**Calculated volume per atom and maximum atomic spin moment for crystals that contain carbon**

We calculated the volume per atom and maximum atomic spin moment of 14 crystals that contain carbon with PBE, using VASP, and collect the values below.

```
crystal     structure  volume per atom (Å³)  max. spin moment of an atom (μB)
Cd8Co4C         Fd-3m                 16.91                              0.42
Ca4Fe2NiC5       C2/m                 16.03                              1.72
Cr3Ga9C5         Amm2                 13.75                              1.74
Y2CoC4           Ibam                 12.97                              0.32
Lu5Fe2C7         Cmmm                 12.77                              0.97
Ni11Mo6C5        C2/m                 10.71                              0.00
VRuC             Pmma                 10.54                              0.00
Cr4PtPC2         Ibam                 10.50                              1.05
V7Ni6C8          P6/m                  9.85                              1.91
Mn20Ni3C6         R3m                  9.68                              2.92
V2Fe3C2          C2/c                  9.49                              1.31
VMn11B2C2        Amm2                  9.45                              1.82
VCr2C2           Cmcm                  9.25                              0.00
Cr5B4C2          Cmmm                  8.05                              1.55
```

Cd8Co4C reaches the largest volume per atom in the table (16.91 Å³), while Cr5B4C2 has the smallest (8.05 Å³). Sorting the crystals by volume per atom gives no recognizable pattern in the maximum atomic spin moment. The 5 crystals that contain vanadium have a mean volume per atom of 9.72 Å³, the others one of 12.37 Å³.